Calculated with r2SCAN-L in VASP: densities of states near the Fermi level for 7 crystals that contain tantalum. Mean atomic mass is not a calculated result. It follows from the formula.

| crystal | mean atomic mass (u) | DOS within 0.2 eV of the Fermi level (states/eV per atom) |
|---|---|---|
| TaCrN (P4/nmm) | 82 | 0.372 |
| TiTa2Mo3 (P4/mmm) | 116 | 1.181 |
| TaAl5 (R32) | 53 | 0.211 |
| Ta2W3C5 (P-6m2) | 97 | 0.444 |
| Ta2AlW (P4_2/mmc) | 143 | 1.218 |
| Ti3TaC4 (Pm-3m) | 47 | 0.225 |
| Ta3Pd (Pm-3n) | 162 | 1.062 |

- The density of states near the Fermi level of Ta2AlW, 1.218 states/eV per atom, is the highest in the table. That of TaAl5, 0.211 states/eV per atom, is the lowest.
- Crystals with a higher mean atomic mass mostly have a higher density of states near the Fermi level, with some exceptions.
- TaAl5 and Ti3TaC4 go against this: TaAl5 has the higher mean atomic mass (53 u against 47 u) but the lower density of states near the Fermi level (0.211 states/eV per atom against 0.225 states/eV per atom).